**Computed electron affinity and surface energy for a set of films that contain tellurium**

The electron affinity and surface energy given here for 15 films that contain tellurium were obtained by calculation, with PBE as the method and GPAW 26.7.0 as the code.

```
crystal           crystal structure    film  electron affinity (eV)  surface energy (J/m²)
SrPbTe2(11-20)                 R-3m   9.4 Å                   3.034                   0.36
MnZnTeO(11-20)                 P3m1   3.9 Å                   3.400                  −0.07
Pb5TeS4(010)                   C2/m   8.6 Å                   3.432                   0.21
ZnCd2Te3(11-20)                P3m1   6.9 Å                   3.768                   0.21
Pb3TeSe2(100)                  Immm   9.6 Å                   3.794                   0.19
SnTe(110)                 rock salt   9.0 Å                   3.954                   0.19
Al2TeC(11-20)                   R3m  11.0 Å                   3.969                   0.33
AgSbTe2(11-20)                 R-3m   8.7 Å                   3.970                   0.25
Sc2GeTe3Se(010)                Imm2   8.8 Å                   4.079                   0.30
InCuTe2(11-20)                 P3m1   6.6 Å                   4.147                   0.29
Ge2Sn2Te3Se(010)                 Cm   6.5 Å                   4.158                   0.29
CdHgTeSe(11-20)                P3m1   9.1 Å                   4.263                   0.12
Ga2Te3(010)                      Cc  12.9 Å                   4.304                   0.26
Hg5Te3Se2(100)                 Imm2   6.9 Å                   4.396                   0.14
GaAuTeS(11-20)                  R3m   6.4 Å                   4.518                   0.17
```

The largest electron affinity in this set belongs to GaAuTeS(11-20) (4.518 eV), and the smallest electron affinity belongs to SrPbTe2(11-20) (3.034 eV). Within this set of crystals, the surface energy does not depend on the electron affinity in any evident manner.